**Table: effective electron mass and shear modulus of crystals of space group Fm-3m**

For 9 crystals of space group Fm-3m, the table lists effective electron mass and shear modulus. These are calculated values, obtained with PBEsol in VASP 6.6.1.

| crystal | electron mass (mₑ) | shear modulus (GPa) |
|---|---|---|
| Sr2TaGaO6 | 1.045 | 97.48 |
| Mg2RuH6 | 0.709 | 56.62 |
| K2SiF6 | 0.563 | 10.93 |
| Rb2KScF6 | 0.522 | 12.93 |
| Ca6GeO8 | 0.409 | 73.01 |
| Ca2AlSbO6 | 0.331 | 107.27 |
| Sr2InPO6 | 0.261 | 97.94 |
| BaSn2PbO6 | 0.201 | 92.21 |
| CsRbCd2Br6 | 0.145 | 13.11 |

The effective electron mass is largest for Sr2TaGaO6, at 1.045 mₑ, and smallest for CsRbCd2Br6, at 0.145 mₑ. The shear modulus does not follow the effective electron mass in any clear way in this set.